The table lists the shear modulus and mean nearest-neighbour distance of 13 crystals of space group Pm, calculated with PET-MAD-S 1.6 in UPET.

| crystal | shear modulus (GPa) | mean nearest-neighbour distance (Å) |
|---|---|---|
| In8Sb3N5 | 17 | 2.27 |
| Zn3BeCd4Te8 | 17 | 2.65 |
| InCuAg5Sn | 24 | 2.88 |
| In2AsP | 27 | 2.58 |
| Ga3BiN4 | 32 | 1.98 |
| Al2Ga2SbN3 | 33 | 1.97 |
| AlGa7Sb3As5 | 37 | 2.49 |
| Al2Ga4SbAs5 | 37 | 2.47 |
| Si11Sn5 | 38 | 2.44 |
| Ti2PtMoSi4 | 55 | 2.47 |
| Sc2TaVAl2As2 | 60 | 2.59 |
| ZrHfAs2P2 | 73 | 2.64 |
| Zr3Ta5Si8 | 107 | 2.51 |

Of the crystals, 3 contain silicon. Their mean shear modulus is 67 GPa, against 36 GPa for the others. In this table, shear modulus and mean nearest-neighbour distance show no clear relation. It remains open from these calculations whether all of these crystals can be made. Some of them are known only on paper.